## Calculated minimum direct gap, effective electron mass and volume per atom for crystals that contain lead

Below are 8 crystals that contain lead with their minimum direct gap, effective electron mass and volume per atom. All values were calculated in Quantum ESPRESSO at the PBEsol level.

```json
[
  {"crystal": "HfSi3PbO9 (P-6c2)", "minimum direct gap (eV)": 3.89, "electron mass (mₑ)": 1.59, "volume per atom (Å³)": 13.651},
  {"crystal": "CaZr2PbO6 (Amm2)", "minimum direct gap (eV)": 3.33, "electron mass (mₑ)": 0.77, "volume per atom (Å³)": 13.749},
  {"crystal": "Zr2SiPbO8 (I-4m2)", "minimum direct gap (eV)": 2.21, "electron mass (mₑ)": 0.73, "volume per atom (Å³)": 12.403},
  {"crystal": "K2Hg3Pb2S8 (C2)", "minimum direct gap (eV)": 1.16, "electron mass (mₑ)": 0.52, "volume per atom (Å³)": 28.354},
  {"crystal": "ZrPb2O4 (I4/mmm)", "minimum direct gap (eV)": 1.86, "electron mass (mₑ)": 0.38, "volume per atom (Å³)": 15.486},
  {"crystal": "CdPbSe2 (P-4m2)", "minimum direct gap (eV)": 1.04, "electron mass (mₑ)": 0.29, "volume per atom (Å³)": 33.048},
  {"crystal": "Cd2PbS3 (I-4m2)", "minimum direct gap (eV)": 1.20, "electron mass (mₑ)": 0.29, "volume per atom (Å³)": 27.795},
  {"crystal": "MgPbS2 (Pmmn)", "minimum direct gap (eV)": 1.44, "electron mass (mₑ)": 0.27, "volume per atom (Å³)": 21.732}
]
```

CdPbSe2 has the largest volume per atom, at 33.048 Å³. Zr2SiPbO8 has the smallest, at 12.403 Å³. There is a general tendency here for a larger minimum direct gap to go with a smaller volume per atom. Against the trend, HfSi3PbO9 has a volume per atom of 13.651 Å³, larger than the 12.403 Å³ of Zr2SiPbO8, even though its minimum direct gap of 3.89 eV is larger than the 2.21 eV of Zr2SiPbO8.